Calculations with MACE-MPA-0+D3(BJ) in MACE 0.3.16 provided the density and volume per atom of 17 crystals of space group C2/m, which are summarized in the table below. Only the mean atomic mass is not a calculated quantity here. It is fixed by the formula. Not every crystal considered here is necessarily one that can be made. The calculations do not decide this, and some of the structures exist only on paper.

```
crystal      density (g/cm³)  mean atomic mass (u)  volume per atom (Å³)
InTe                     6.5                121.21                  31.2
Sb4Te3Se3                6.3                110.68                  29.3
HfSeS                    7.1                 96.51                  22.7
Zn3Bi2S2Cl8              4.5                 64.12                  23.7
ZnPbO3                   7.7                 64.12                  13.9
LaTaO4                   6.4                 63.98                  16.7
ZrWN2O2                  6.5                 55.85                  14.3
In2O3                    6.8                 55.53                  13.5
LaYO3                    6.1                 55.16                  14.9
HfTi3O8                  5.7                 37.51                  11.0
NiPS3                    3.4                 37.17                  18.1
HfSi3O8                  6.1                 32.56                   8.9
V2Zn2O7                  4.2                 31.33                  12.5
Na2CaZrO4                3.9                 30.16                  12.9
LiNbO3                   4.1                 29.57                  12.0
Mg5CdO6                  4.6                 27.49                  10.0
Mg5ZnO6                  4.2                 23.57                   9.4
```

The volume per atom ranges from 8.9 Å³ for HfSi3O8 to 31.2 Å³ for InTe. When the crystals are compared pairwise, the one with the larger volume per atom mostly has the higher mean atomic mass too. Against this trend, NiPS3 has a larger volume per atom than ZnPbO3 (18.1 Å³ versus 13.9 Å³), and still the mean atomic mass of NiPS3 is lower: 37.17 u against 64.12 u. Among the entries, 12 contain oxygen. Their mean volume per atom is 12.5 Å³, compared with 25.0 Å³ for the rest.